Reflectance at 589 nm and median optical transition energy of crystals that contain oxygen, calculated values

Below are 9 crystals that contain oxygen with their reflectance at 589 nm and median optical transition energy. The values were calculated with G0W0+BSE, using VASP 6.6.1. The geometries come from a prior relaxation with HSE06.

| crystal | reflectance at 589 nm (%) | median optical transition energy (eV) |
|---|---|---|
| SiGeO4 (I-4) | 5 | 12.222 |
| TiGeO4 (I-4) | 6 | 8.308 |
| GeSnO4 (I-4) | 6 | 9.769 |
| GeCO4 (I-4) | 7 | 12.552 |
| YAlO3 (cubic perovskite) | 13 | 8.806 |
| BaO (NiAs type) | 14 | 7.027 |
| Ba2BiSbO6 (R-3) | 16 | 7.403 |
| Ba2TaBiO6 (C2/m) | 17 | 6.574 |
| ZrSnPb2O6 (P4/mmm) | 21 | 5.650 |

As a tendency, a higher median optical transition energy goes with a lower reflectance at 589 nm. GeCO4 and TiGeO4 go against this. The median optical transition energy of GeCO4 is higher (12.552 eV against 8.308 eV), but its reflectance at 589 nm is higher (7 % against 6 %).